Data set on point defects in crystals that contain zinc, with density of states near the Fermi level and maximum shift of a host atom

For 9 point defects in crystals that contain zinc, density of states near the Fermi level and maximum shift of a host atom were calculated with r2SCAN in VASP and are given in the table.

```
crystal    crystal structure                                               defect  DOS within 0.4 eV of the Fermi level (states/eV per atom)  max. shift of a host atom (Å)
HfZn2            cubic Laves                         Hf vacancy, cell of 23 atoms                                                        0.7                          0.197
ZrZn               CsCl type                         Zr vacancy, cell of 31 atoms                                                        0.6                          0.081
ZrZn2            cubic Laves                  Zn-on-Zr antisite, cell of 24 atoms                                                        0.7                          0.141
MgZn2            cubic Laves                  Zn-on-Mg antisite, cell of 24 atoms                                                        0.3                          0.060
Zn5Cd                  P-6m2           Zn vacancy (site 3 of 3), cell of 23 atoms                                                        0.2                          0.134
Mg2ZnHgO4             P4/mmm  O vacancy (next to 2 Hg and 4 Mg), cell of 31 atoms                                                        0.0                          0.865
ZnPd6Pb               P4/mmm    Zn-on-Pd antisite (site 2 of 2), cell of 32 atoms                                                        0.7                          0.093
ScZn               CsCl type                  Zn-on-Sc antisite, cell of 32 atoms                                                        0.7                          0.068
Zn3Pd                  P-6m2         Zn vacancy (next to 12 Zn), cell of 35 atoms                                                        0.3                          0.059
```

In maximum shift of a host atom, the table spanned 0.059 Å (the Zn vacancy in Zn3Pd) to 0.865 Å (the O vacancy in Mg2ZnHgO4). Across these crystals, the density of states near the Fermi level showed no clear dependence on the maximum shift of a host atom.